Band gaps of crystals that contain oxygen

Calculations with GLLB-SC in GPAW 26.7.0 gave band gaps for 9 crystals that contain oxygen. The results are listed below. The structures used here come from a relaxation with PBEsol. That step came first. No calculation is needed for the mean atomic mass. The formula gives it.

| crystal | structure | band gap (eV) | mean atomic mass (u) |
|---|---|---|---|
| Li5SbO5 | C2/m | 5.732 | 21.50 |
| Mg2TiO4 | Imma | 4.992 | 22.92 |
| KNbO3 | Pm | 4.099 | 36.00 |
| Li2TaNbO6 | R-3 | 5.322 | 38.37 |
| TaAlO4 | P-4m2 | 5.305 | 45.32 |
| WMoO6 | P4mm | 1.539 | 46.97 |
| BiVO4 | I4_1/amd | 3.689 | 53.99 |
| BaZrO3 | cubic perovskite | 6.219 | 55.31 |
| HfPbO3 | cubic perovskite | 4.683 | 86.74 |

The band gap and the mean atomic mass show no clear relation in this table. The band gap is largest for BaZrO3 (6.219 eV) and smallest for WMoO6 (1.539 eV).